**A worked example: ionisation energy and band gap in films with (010) faces**

Here we look at 11 films with (010) faces. For each one, the ionisation energy and band gap were computed with HSE06@PBE, using GPAW, and the results are collected in the table. The structures used here were relaxed beforehand with PBE, another method.

```
crystal              crystal structure                   film  ionisation energy (eV)  band gap (eV)
BaS2(010)                         C2/c                  7.2 Å                   4.228           2.18
SiGe5(010)                        Imm2       18.1 Å, H-capped                   4.660           1.03
Mg2ZnSi3N6(010)                     Cm                  9.2 Å                   5.734           2.69
AlGaInP3(010)                     Imm2                  8.0 Å                   5.809           1.98
RbAlO2(010)                     Pna2_1                  8.0 Å                   5.881           4.34
Zn2Cd2Hg2Te3S3(010)                  –  9 Å, S at the surface                   5.900           1.24
Al2GaIn2P5(010)                     Cm                  6.0 Å                   5.913           1.33
Al2O3(010)                        Pnnm                 14.6 Å                   8.813           4.94
GeSnO4(010)                       Cmmm                  6.6 Å                   9.071           2.71
Si3GeO8(010)                      Immm                  9.1 Å                   9.161           4.80
CaF2(010)                         Pnma                  5.5 Å                  10.335           8.89
```

As a rough rule, crystals with a larger band gap also tend to have a higher ionisation energy. Not every pair follows this rule. BaS2(010) has a larger band gap than Zn2Cd2Hg2Te3S3(010) (2.18 eV against 1.24 eV), yet its ionisation energy is lower: 4.228 eV against 5.900 eV. Scanning the ionisation energy column, you will find the largest value for CaF2(010), at 10.335 eV, and the smallest for BaS2(010), at 4.228 eV. A mean ionisation energy of 8.232 eV for the 4 crystals that contain oxygen stands against 6.083 eV for all the others.